Computed band gap and volume per atom across crystals of two elements

Calculations with PBEsol+D3 in SIESTA provided the band gap and volume per atom of 13 crystals of two elements, which are summarized in the table below. Note on the table: the mean atomic mass follows from the formula and is not an output of the calculations.

\begin{tabular}{lrrrr}
\hline
crystal & structure & band gap (eV) & mean atomic mass (u) & volume per atom (Å³) \\
\hline
BeO & P4\_2/mnm & 7.1 & 12.51 & 7.1 \\
NaF & rock salt & 6.3 & 20.99 & 12.1 \\
BeTe & wurtzite & 2.8 & 68.31 & 21.5 \\
MgCl2 & CdI2 type & 5.5 & 31.74 & 21.7 \\
InS & Pnnm & 0.5 & 73.44 & 22.5 \\
SiS2 & Ibam & 2.3 & 30.74 & 23.0 \\
Au2S & Pn-3m & 2.0 & 142.00 & 23.5 \\
P2Te3 & C2/m & 0.0 & 88.95 & 25.0 \\
SnSe2 & CdI2 type & 0.2 & 92.22 & 25.4 \\
InTe & I4/mmm & 0.0 & 121.21 & 28.9 \\
CdTe & wurtzite & 0.9 & 120.00 & 33.4 \\
CdI2 & P6\_3mc & 2.1 & 122.07 & 34.3 \\
RbCl & rock salt & 5.0 & 60.46 & 35.2 \\
\hline
\end{tabular}

The volume per atom ranges from 7.1 Å³ for BeO to 35.2 Å³ for RbCl. When the crystals are compared pairwise, the one with the larger volume per atom mostly has the higher mean atomic mass too. An exception is found in RbCl and Au2S. The volume per atom is 35.2 Å³ for RbCl and 23.5 Å³ for Au2S, so RbCl has the larger volume per atom, while its mean atomic mass, 60.46 u, is lower than that of Au2S, 142.00 u.